Table of volume per atom and density for crystals that contain oxygen

I computed the volume per atom and density of 13 crystals that contain oxygen at the rigid-ion Morse level with LAMMPS 22 Jul 2025, and the table below summarizes the values. I derived the mean atomic mass from the chemical formula, not from the calculations.

```json
[
  {"crystal": "Ba4SrSn5O15", "structure": "P4/mmm", "volume per atom (Å³)": 13.93, "mean atomic mass (u)": 58.8, "density (g/cm³)": 7.0},
  {"crystal": "Li8SiO6", "structure": "P6_3cm", "volume per atom (Å³)": 9.25, "mean atomic mass (u)": 12.0, "density (g/cm³)": 2.1},
  {"crystal": "ZrTiO4", "structure": "P2_1/c", "volume per atom (Å³)": 11.60, "mean atomic mass (u)": 33.8, "density (g/cm³)": 4.8},
  {"crystal": "CaAl2O4", "structure": "P2_1/m", "volume per atom (Å³)": 10.25, "mean atomic mass (u)": 22.6, "density (g/cm³)": 3.7},
  {"crystal": "TiSnO4", "structure": "P2_1/c", "volume per atom (Å³)": 10.49, "mean atomic mass (u)": 38.4, "density (g/cm³)": 6.1},
  {"crystal": "Si2GeO6", "structure": "Cm", "volume per atom (Å³)": 9.14, "mean atomic mass (u)": 25.0, "density (g/cm³)": 4.5},
  {"crystal": "ZrSiO4", "structure": "Cmmm", "volume per atom (Å³)": 10.52, "mean atomic mass (u)": 30.6, "density (g/cm³)": 4.8},
  {"crystal": "Co2SiO4", "structure": "spinel", "volume per atom (Å³)": 9.69, "mean atomic mass (u)": 30.0, "density (g/cm³)": 5.1},
  {"crystal": "SiO2", "structure": "Fd-3m", "volume per atom (Å³)": 17.01, "mean atomic mass (u)": 20.0, "density (g/cm³)": 2.0},
  {"crystal": "ZrTiCoNiO6", "structure": "R3", "volume per atom (Å³)": 11.15, "mean atomic mass (u)": 35.3, "density (g/cm³)": 5.3},
  {"crystal": "ZrGeO4", "structure": "P2_12_12", "volume per atom (Å³)": 10.98, "mean atomic mass (u)": 38.0, "density (g/cm³)": 5.7},
  {"crystal": "CaTiO3", "structure": "R-3", "volume per atom (Å³)": 12.36, "mean atomic mass (u)": 27.2, "density (g/cm³)": 3.7},
  {"crystal": "BaCaSn2O6", "structure": "P4mm", "volume per atom (Å³)": 13.52, "mean atomic mass (u)": 51.1, "density (g/cm³)": 6.3}
]
```

There is a general tendency for the density to be higher when the mean atomic mass is higher. For ZrTiO4 and Co2SiO4, the trend is reversed: ZrTiO4 has the higher mean atomic mass of the two (33.8 u and 30.0 u), but the density of ZrTiO4 (4.8 g/cm³) is lower than that of Co2SiO4 (5.1 g/cm³). Density is the mean atomic mass divided by the volume per atom. The volume per atom is 11.60 Å³ for ZrTiO4 and 9.69 Å³ for Co2SiO4, so ZrTiO4 ends up less dense even though its atoms are heavier. I obtain the highest density for Ba4SrSn5O15, with 7.0 g/cm³, and the lowest for SiO2, with 2.0 g/cm³. Separating the 3 crystals that contain tin from the rest gives mean densities of 6.5 g/cm³ and 4.2 g/cm³, respectively.